**Crystals that contain cadmium: calculated minimum direct gaps**

Gathered in the table are 9 crystals that contain cadmium, together with their minimum direct gaps as calculated with VASP using HSE06+D3(BJ). The structures had been optimised beforehand with PBE, a different method from that of the present calculations. Mean atomic masses are included for reference and follow from the formulas rather than from any calculation. Calculations of this kind do not show whether all of these crystals can be made, and some of them exist only on paper.

```
crystal,structure,minimum direct gap (eV),mean atomic mass (u)
Zn2CdTe3,P3m1,1.6,104
Be2CdHgTe4,P3m1,1.5,105
Zn2CdS3,P3m1,2.5,57
Be2CdHgS4,P3m1,2.2,57
CdCuF3,P2/m,3.1,47
ZnCdSn2O6,R3,2.8,51
CdHgC2O6,R-3,3.9,43
Zn2CdO3,P3m1,1.5,49
Zn2CdSe3,P3m1,1.7,80
```

Replacing one element by the next heavier member of its group, as in Zn2CdO3 1.5 eV, Zn2CdS3 2.5 eV, Zn2CdSe3 1.7 eV, Zn2CdTe3 1.6 eV, does not shift the minimum direct gap consistently in one direction. The data suggest that the minimum direct gap is generally smaller in crystals whose mean atomic mass is higher. One pair that goes against it is Zn2CdS3 and Zn2CdO3. Although Zn2CdS3 has the higher mean atomic mass, 57 u compared with 49 u, its minimum direct gap of 2.5 eV is larger than the 1.5 eV of Zn2CdO3.